For 13 crystals of space group R-3m that contain nickel I calculated the density, maximum atomic spin moment and formation energy with PBEsol, running the calculations in VASP. The results are in the table that follows.

| crystal | density (g/cm³) | max. spin moment of an atom (μB) | formation energy (eV/atom) |
|---|---|---|---|
| Ni3Au | 12.52 | 0.7 | 0.179 |
| NiAuO2 | 10.71 | 0.7 | −0.629 |
| Ni2Cu3 | 9.38 | 0.3 | 0.011 |
| MnFeCo3Ni3 | 9.09 | 2.7 | −0.006 |
| CrNi3 | 8.99 | 0.3 | 0.046 |
| Fe2CoNi2 | 8.94 | 2.4 | 0.030 |
| Fe5Co4Ni | 8.70 | 2.7 | 0.004 |
| GdMg2Ni9 | 7.89 | 6.8 | −0.268 |
| LaMg2Ni9 | 7.53 | 0.2 | −0.238 |
| MgNiO2 | 5.26 | 1.5 | −1.725 |
| Li4Cr3NiO8 | 4.50 | 2.6 | −1.943 |
| CaNi4O8 | 4.39 | 1.2 | −1.219 |
| CsNiCl3 | 4.01 | 1.4 | −1.202 |

- As a tendency, the density and the formation energy rise together in this table.
- The tendency does not hold for NiAuO2 and Fe2CoNi2. The density of NiAuO2 is 10.71 g/cm³ and that of Fe2CoNi2 is 8.94 g/cm³, but the formation energy of NiAuO2, −0.629 eV/atom, is lower than the 0.030 eV/atom of Fe2CoNi2.
- Of the crystals in the table, 4 contain oxygen. Their mean formation energy is −1.379 eV/atom, while the others average −0.160 eV/atom.
- The formation energy ranges from −1.943 eV/atom for Li4Cr3NiO8 to 0.179 eV/atom for Ni3Au.